## Computed distance to the site's neighbours and change in volume per atom for a set of gallium-doped crystals that contain sulfur

The following table gives calculated values for the distance to the site's neighbours and change in volume per atom of 7 gallium-doped crystals that contain sulfur. The calculations were carried out in the unnamed code with r2SCAN+D3(BJ)-ATM.

| crystal | crystal structure | defect | mean distance to neighbours (Å) | change in volume (%) |
|---|---|---|---|---|
| ZnCu2SiS4 | Pmn2_1 | Ga-doped, cell of 32 atoms | 2.2640 | 1.0 |
| ZnCu2GeS4 | Pmn2_1 | Ga-doped, cell of 32 atoms | 2.2728 | 0.1 |
| SiS2 | P2_1/c | Ga-doped, cell of 36 atoms | 2.2747 | 0.1 |
| ZrTiS4 | P-3m1 | Ga-doped, cell of 24 atoms | 2.4701 | -0.6 |
| Ag2HgSiS4 | I-42m | Ga-doped, cell of 32 atoms | 2.4718 | -0.7 |
| In2S3 | R-3c | Ga-doped, cell of 30 atoms | 2.5034 | -1.6 |
| HfS2 | CdI2 type | Ga-doped, cell of 27 atoms | 2.4888 | -2.5 |

Broadly speaking, the change in volume per atom decreases as the distance to the site's neighbours increases in this set, so that a larger distance to the site's neighbours generally means a smaller change in volume per atom. The trend does not hold for Ga-doped In2S3 and Ga-doped HfS2. Although the distance to the site's neighbours of Ga-doped In2S3 is larger (2.5034 Å compared with 2.4888 Å), its change in volume per atom of -1.6 % is larger than the -2.5 % of Ga-doped HfS2.